Crystals that contain oxygen: volume per atom and density

Calculated values of the volume per atom and density are reported here for 14 crystals that contain oxygen. All calculations used SevenNet-0 as implemented in SevenNet 0.13.0.

| crystal | volume per atom (Å³) | density (g/cm³) |
|---|---|---|
| NaTmO2 (I4_1/amd) | 13.30 | 7.0 |
| SnSiO3 (R32) | 11.04 | 5.9 |
| HfSnPb2O6 (Amm2) | 14.38 | 9.3 |
| ScGaCu2O4 (P312) | 12.28 | 5.2 |
| PbO2 (P4_2/mnm) | 14.77 | 9.0 |
| ReMoO5 (Cc) | 12.15 | 7.1 |
| Cd2SnO4 (Pbam) | 13.30 | 7.3 |
| TiO2 (P3_221) | 20.12 | 2.2 |
| ZrHf2SiO8 (R3m) | 10.31 | 8.1 |
| Ba3SrNb2O9 (P-3m1) | 16.42 | 5.6 |
| Si3GeO8 (Cmmm) | 8.43 | 4.7 |
| ScBiO3 (R3m) | 15.06 | 6.7 |
| LaMg2TaO6 (C2/m) | 13.72 | 5.6 |
| LiCoPO4 (Pnma) | 10.18 | 3.7 |

Among the crystals listed, TiO2 has the largest volume per atom (20.12 Å³) and Si3GeO8 the smallest (8.43 Å³). The volume per atom and the density of these crystals do not appear to be related in any systematic way. For reference, density is the ratio of mean atomic mass to volume per atom. Expressed in u and Å³, this ratio is converted to g/cm³ by a factor of 1.6605. ZrHf2SiO8 (volume per atom 10.31 Å³, density 8.1 g/cm³) and LiCoPO4 (volume per atom 10.18 Å³, density 3.7 g/cm³) are nearly matched in the first property and distinct in the second. Averaged over the 3 crystals that contain silicon, the volume per atom is 9.93 Å³. For the remaining crystals the mean is 14.15 Å³.